### Calculated bulk modulus, maximum zone-centre phonon frequency without LO shift and density of crystals that contain phosphorus

For 11 crystals that contain phosphorus, the bulk modulus, maximum zone-centre phonon frequency without LO shift and density were calculated with PET-OMat-S, using UPET, and the results are collected in the table.

```
crystal   structure  bulk modulus (GPa)  max. phonon at Γ, no LO shift (cm⁻¹)  density (g/cm³)
Cu2PbPN      P4/mmm                82.0                                   593             7.67
B4Sb2AsP         Pm               116.4                                   725             5.29
LaP       rock salt                69.2                                   141             5.09
GaP        wurtzite                76.9                                   349             4.00
AgPO3           R-3               119.9                                   844             5.66
Al4As2PN         Cm                85.2                                   619             3.32
AlTlAsP      Pmn2_1                56.6                                   392             5.47
Al2In3P5      I-4m2                67.7                                   418             3.83
ZnSnSbP        Pmm2                48.6                                   275             5.03
K4SnP2         R-3m                12.8                                   266             2.10
NaAg2PS4      I-42m                41.6                                   490             3.61
```

No crystal here exceeds AgPO3 in bulk modulus, which reaches 119.9 GPa, and none falls below K4SnP2, which comes to 12.8 GPa. Crystals with a higher maximum zone-centre phonon frequency without LO shift tend to have a higher bulk modulus as well. The tendency does not hold for NaAg2PS4 compared with LaP. With 490 cm⁻¹ its maximum zone-centre phonon frequency without LO shift is higher than the 141 cm⁻¹ of LaP, while its bulk modulus of 41.6 GPa is lower than 69.2 GPa.